This table covers 8 crystals that contain gallium. For each, the minimum optical phonon frequency, volume per atom and elastic constant C13 were computed with PET-OMat-S. UPET was used.

| crystal | structure | min. optical phonon at Γ (cm⁻¹) | volume per atom (Å³) | C13 (GPa) |
|---|---|---|---|---|
| Ti3Ga | P6_3/mmc | 95.86 | 16.36 | 77.35 |
| VGaSiC | P3m1 | 90.10 | 15.07 | 94.30 |
| NaMgGa2Ge2 | P3m1 | 84.10 | 20.14 | 26.39 |
| MgCr4Ga | P4/nmm | 54.28 | 13.54 | 43.26 |
| AlGa5Sb6 | P31m | 41.78 | 30.07 | 19.47 |
| Al3Ga2Sb3As2 | R3m | 36.61 | 27.53 | 26.13 |
| Ga5Bi2Sb3 | R3m | 25.22 | 31.52 | 17.61 |
| Ga3In4Sb6As | R3m | 21.14 | 32.74 | 20.75 |

At the top of the range in elastic constant C13 stands VGaSiC, with 94.30 GPa. At the bottom stands Ga5Bi2Sb3, with 17.61 GPa. In most cases, a larger volume per atom goes with a lower elastic constant C13. Exceptions may occur. Ti3Ga is an exception. Its volume per atom is larger than that of MgCr4Ga (16.36 Å³ against 13.54 Å³). Yet its elastic constant C13, 77.35 GPa, is higher than that of MgCr4Ga, 43.26 GPa. Averaged over the 4 crystals that contain antimony, the elastic constant C13 is 20.99 GPa. Averaged over the others, it is 60.32 GPa.